Exercise: comparing maximum atomic spin moments across crystals that contain manganese

For this exercise, 11 crystals that contain manganese were calculated with TPSS in VASP, and the table gives their maximum atomic spin moments. The structures were not relaxed with the same method: that step was done earlier with PBE. The mean atomic mass is taken from the formula, not computed in the calculations. It is worth remembering that calculations like these do not show which of the crystals can be made. Some exist only on paper.

```
crystal	structure	max. spin moment of an atom (μB)	mean atomic mass (u)
MnH4BrClO2	Cm	4.475	22.92
Mn2TeSe	P-6m2	4.095	79.11
MnPd2Sb	Heusler	4.006	97.38
MnPd2Sb	Pm-3m	3.962	97.38
SrMnFeBiO6	R3	3.852	50.34
LiMnO2	R3m	3.712	23.47
Mn6Hg2CN	P4/mmm	3.252	75.68
Mn2Co3Ni3	P-4m2	2.984	57.84
SrMnFeSbO6	R3	2.722	41.62
LaMn2Ge2	I4/mmm	2.287	78.81
Mn2FeSiC	P4/mmm	1.089	41.16
```

Knowing the mean atomic mass of a crystal here tells us little about its maximum atomic spin moment. The maximum atomic spin moment ranges from 1.089 μB for Mn2FeSiC up to 4.475 μB for MnH4BrClO2.